The table below lists the surface energy and mean nearest-neighbour distance I have calculated so far for 10 films that contain magnesium, using rigid-ion Morse in LAMMPS 22 Jul 2025.

<table>
<tr><th>crystal</th><th>crystal structure</th><th>film</th><th>surface energy (J/m²)</th><th>mean nearest-neighbour distance (Å)</th></tr>
<tr><td>MgTi2O5(001)</td><td>Cmcm</td><td>15.2 Å</td><td>1.41</td><td>1.8561</td></tr>
<tr><td>MgZn4O5(110)</td><td>I4/mmm</td><td>8.5 Å</td><td>1.03</td><td>2.0773</td></tr>
<tr><td>MgSiO3(001)</td><td>C2/c</td><td>5.0 Å</td><td>1.49</td><td>1.6630</td></tr>
<tr><td>MgZn2O3(100)</td><td>Cmc2_1</td><td>14.6 Å</td><td>1.28</td><td>1.9480</td></tr>
<tr><td>MgZn3O4(010)</td><td>Amm2</td><td>4.0 Å</td><td>3.05</td><td>1.9000</td></tr>
<tr><td>MgSnO3(0001)</td><td>R-3</td><td>19.0 Å</td><td>0.98</td><td>2.0120</td></tr>
<tr><td>Mg3Zn2O5(010)</td><td>Immm</td><td>4.3 Å</td><td>1.05</td><td>2.0968</td></tr>
<tr><td>MgTiO3(0001)</td><td>R-3</td><td>9.2 Å</td><td>1.10</td><td>1.9317</td></tr>
<tr><td>MgO(10-10)</td><td>wurtzite</td><td>17.2 Å</td><td>1.22</td><td>1.9662</td></tr>
<tr><td>MgZnO2(110)</td><td>P4/mmm</td><td>4.2 Å</td><td>1.04</td><td>2.0838</td></tr>
</table>

On the whole, a smaller mean nearest-neighbour distance is mostly found in the crystals whose surface energy is higher. The trend does not hold for Mg3Zn2O5(010) and MgSnO3(0001). Although the surface energy of Mg3Zn2O5(010) is higher (1.05 J/m² compared with 0.98 J/m²), its mean nearest-neighbour distance of 2.0968 Å is larger than the 2.0120 Å of MgSnO3(0001). I find the highest surface energy for MgZn3O4(010), at 3.05 J/m², and the lowest surface energy for MgSnO3(0001), at 0.98 J/m².